## Mean nearest-neighbour distance and lattice parameter c computed for crystals of the WC type

This file covers 16 crystals of the WC type. Their mean nearest-neighbour distance and lattice parameter c are results of calculations with PET-OMat-S in UPET, not measured values. Mean atomic masses are derived from the formulas and do not depend on the calculations.

| crystal | mean atomic mass (u) | mean nearest-neighbour distance (Å) | c (Å) |
|---|---|---|---|
| BP | 20.89 | 2.189 | 2.635 |
| MoC | 53.98 | 2.197 | 2.825 |
| GaP | 50.35 | 2.620 | 3.133 |
| MoP | 63.46 | 2.459 | 3.201 |
| LiC | 9.48 | 2.172 | 3.364 |
| ZrS | 61.64 | 2.644 | 3.474 |
| NbAs | 83.91 | 2.644 | 3.503 |
| AlNi | 42.84 | 2.480 | 3.804 |
| AlRu | 64.03 | 2.563 | 3.886 |
| CoRh | 80.92 | 2.587 | 4.168 |
| CoMo | 77.44 | 2.605 | 4.175 |
| RuOs | 145.65 | 2.677 | 4.320 |
| RhMo | 99.43 | 2.735 | 4.432 |
| AgAu | 152.42 | 2.931 | 4.779 |
| AgPt | 151.48 | 2.814 | 4.791 |
| ZrTi | 69.55 | 3.043 | 4.921 |

The lattice parameter c and the mean nearest-neighbour distance broadly increase together: where the lattice parameter c is larger, the mean nearest-neighbour distance is usually larger. AlNi and GaP run against the tendency: with a lattice parameter c of 3.804 Å against 3.133 Å, AlNi has the larger lattice parameter c, whereas its mean nearest-neighbour distance, 2.480 Å against 2.620 Å, is smaller. Another exception is found for CoRh and ZrS. Of the two, CoRh has the larger lattice parameter c, at 4.168 Å against 3.474 Å, while its mean nearest-neighbour distance (2.587 Å) is smaller than that of ZrS (2.644 Å). The mean nearest-neighbour distance ranges from 2.172 Å for LiC to 3.043 Å for ZrTi.